Here we collect 14 films with (11-20) faces that contain germanium together with their band gap and ionisation energy. Every value was calculated with HSE06@PBE, using GPAW. Before these calculations, the structures were relaxed with a different method, PBEsol.

| crystal | crystal structure | film | band gap (eV) | ionisation energy (eV) |
|---|---|---|---|---|
| GeSnTeSe(11-20) | R3m | 6.3 Å | 0.70 | 4.70 |
| GeSe(11-20) | R3m | 9.8 Å | 0.86 | 4.88 |
| GeSn2Te2Se(11-20) | P3m1 | 8.5 Å | 0.89 | 4.73 |
| GeTe(11-20) | R3m | 16.6 Å | 0.89 | 4.81 |
| SrAlGeH(11-20) | P3m1 | 8.5 Å | 0.99 | 4.19 |
| Ge2TeS(11-20) | R3m | 8.0 Å | 1.20 | 4.99 |
| GeS(11-20) | R3m | 11.3 Å | 1.24 | 5.07 |
| GeSnSeS(11-20) | R3m | 8.0 Å | 1.24 | 4.94 |
| SiGe2(11-20) | P3m1 | 5.9 Å, H-capped | 2.14 | 5.05 |
| Si5Ge(11-20) | P3m1 | 5.8 Å, H-capped | 2.15 | 5.21 |
| SiGe(11-20) | P3m1 | 3.9 Å, H-capped | 2.83 | 5.40 |
| Si2Ge(11-20) | P3m1 | 3.9 Å, H-capped | 2.84 | 5.44 |
| Si3Ge(11-20) | P3m1 | 3.9 Å, H-capped | 3.67 | 6.01 |
| ZnGeO3(11-20) | R-3 | 7.5 Å | 3.70 | 8.62 |

As a rule of thumb, a higher ionisation energy goes with a larger band gap in this table, with some exceptions. GeSe(11-20) and SrAlGeH(11-20) go against this. Although GeSe(11-20) has the higher ionisation energy of the two (4.88 eV and 4.19 eV), its band gap of 0.86 eV is smaller than the 0.99 eV of SrAlGeH(11-20). The mean band gap is 2.73 eV for the 5 crystals that contain silicon and 1.30 eV for all the others.